Below are the calculated mean nearest-neighbour distance, degree of spin polarisation near the Fermi level, net spin moment per atom and density of states near the Fermi level of 7 crystals of space group Imm2 that contain palladium. The calculations used PBEsol as implemented in VASP.

| crystal | mean nearest-neighbour distance (Å) | degree of spin polarisation (%) | net moment per atom (μB) | DOS within 0.2 eV of the Fermi level (states/eV per atom) |
|---|---|---|---|---|
| Co3Pd | 2.482 | 69.4 | 1.368 | 0.91 |
| Ni3Pd | 2.493 | 82.7 | 0.557 | 1.95 |
| FeCoPd | 2.514 | 74.5 | 1.593 | 1.09 |
| FeNiPd | 2.526 | 57.6 | 1.247 | 0.73 |
| Ni2PdPt2 | 2.527 | 49.9 | 0.484 | 1.61 |
| Mn3FeNiPd3 | 2.599 | 61.3 | 2.008 | 0.83 |
| CoPdPt | 2.626 | 53.8 | 0.882 | 0.93 |

Of all the entries, CoPdPt reaches the largest mean nearest-neighbour distance and Co3Pd the smallest, with 2.626 Å and 2.482 Å respectively. Crystals with a higher degree of spin polarisation near the Fermi level tend to have a smaller mean nearest-neighbour distance, though not in every case. The comparison of Ni3Pd with Co3Pd runs against the tendency: the degree of spin polarisation near the Fermi level of Ni3Pd is higher (82.7 % against 69.4 %), whereas its mean nearest-neighbour distance is larger (2.493 Å against 2.482 Å).